The table summarizes PBE results from CP2K 2026.2 for the minimum direct gap and mean nearest-neighbour distance of 7 crystals that contain indium.

| crystal | structure | minimum direct gap (eV) | mean nearest-neighbour distance (Å) |
|---|---|---|---|
| GaInN2 | R-3m | 0.41 | 2.22 |
| La2ScInO6 | P2_1/c | 4.24 | 2.18 |
| Sr2In2O5 | Ima2 | 0.90 | 2.20 |
| GaIn3AsP3 | Amm2 | 0.19 | 2.51 |
| Y2GaInN4 | P-42m | 0.43 | 2.12 |
| Sc2AlInO6 | R3 | 3.64 | 2.00 |
| Ga2InBN4 | Cm | 1.08 | 1.80 |

The mean nearest-neighbour distance and the minimum direct gap tend to run counter to each other, with a larger mean nearest-neighbour distance generally accompanied by a smaller minimum direct gap. Still, there are departures from the trend, such as La2ScInO6 and Ga2InBN4. Here La2ScInO6 has the larger mean nearest-neighbour distance, at 2.18 Å against 1.80 Å, while its minimum direct gap is larger, at 4.24 eV against 1.08 eV.

Among these crystals, GaIn3AsP3 has the largest mean nearest-neighbour distance at 2.51 Å, while Ga2InBN4 has the smallest at 1.80 Å. Although La2ScInO6 and Sr2In2O5 are almost identical in mean nearest-neighbour distance (2.18 Å versus 2.20 Å), they differ noticeably in minimum direct gap (4.24 eV versus 0.90 eV).